**Calculated volume per atom, effective hole mass and minimum direct gap of crystals of space group P-43m**

For 8 crystals of space group P-43m, the volume per atom, effective hole mass and minimum direct gap were calculated with r2SCAN in VASP and are given in the table. The mean atomic mass is given by the composition and needs no calculation.

| crystal | volume per atom (Å³) | mean atomic mass (u) | hole mass (mₑ) | minimum direct gap (eV) |
|---|---|---|---|---|
| Ti3SiC4 | 12.46 | 27.5 | 1.32 | 1.02 |
| Cu3AgCl4 | 20.88 | 55.0 | 1.04 | 0.79 |
| Na3YMgSe4 | 28.53 | 55.3 | 1.28 | 2.99 |
| Mg3ZnSe4 | 25.31 | 56.8 | 0.49 | 2.81 |
| Al3InAs4 | 24.12 | 61.9 | 0.25 | 1.89 |
| Be4Te3Se | 21.28 | 62.2 | 0.30 | 2.37 |
| Ga3BAs4 | 20.26 | 65.0 | 0.17 | 1.19 |
| Cu4I3Cl | 25.20 | 83.8 | 0.57 | 1.36 |

The largest volume per atom in the table belongs to Na3YMgSe4, at 28.53 Å³, and the smallest to Ti3SiC4, at 12.46 Å³. A larger minimum direct gap mostly goes with a larger volume per atom in this table. An exception appears when Be4Te3Se is compared with Cu4I3Cl. With a minimum direct gap of 2.37 eV against 1.36 eV, Be4Te3Se has the larger minimum direct gap, while its volume per atom (21.28 Å³) is smaller than that of Cu4I3Cl (25.20 Å³). For the 3 crystals that contain selenium, the mean volume per atom is 25.04 Å³, against 20.58 Å³ for the rest.